# Crystals of space group I2_12_12_1 that contain sulfur: computed lattice parameter b, lattice parameter c and density

The table lists lattice parameter b, lattice parameter c and density for 6 crystals of space group I2_12_12_1 that contain sulfur, calculated at the SevenNet-0 level with SevenNet. Unlike the other columns, the mean atomic mass follows directly from the formula.

```
crystal  b (Å)    c (Å)  density (g/cm³)  mean atomic mass (u)
LiGaSeS  5.827  10.7407              3.5                  46.9
SnSeS    6.263  10.3439              3.9                  76.6
GaCuSeS  5.525  10.9608              4.9                  61.1
GaAgSeS  5.966  10.9284              5.0                  72.2
InAgSeS  6.090  11.8317              5.1                  83.4
InCuSeS  5.694  11.5523              5.1                  72.3
```

The lattice parameters c span 10.3439 Å (SnSeS) to 11.8317 Å (InAgSeS). In general, the density is higher where the lattice parameter c is larger. Compare LiGaSeS with SnSeS: the lattice parameter c is 10.7407 Å against 10.3439 Å, while the density is 3.5 g/cm³ against 3.9 g/cm³, so the density of LiGaSeS is lower despite its larger lattice parameter c.

Whether all of these crystals can be made is beyond what such calculations show. A few exist only as computed structures.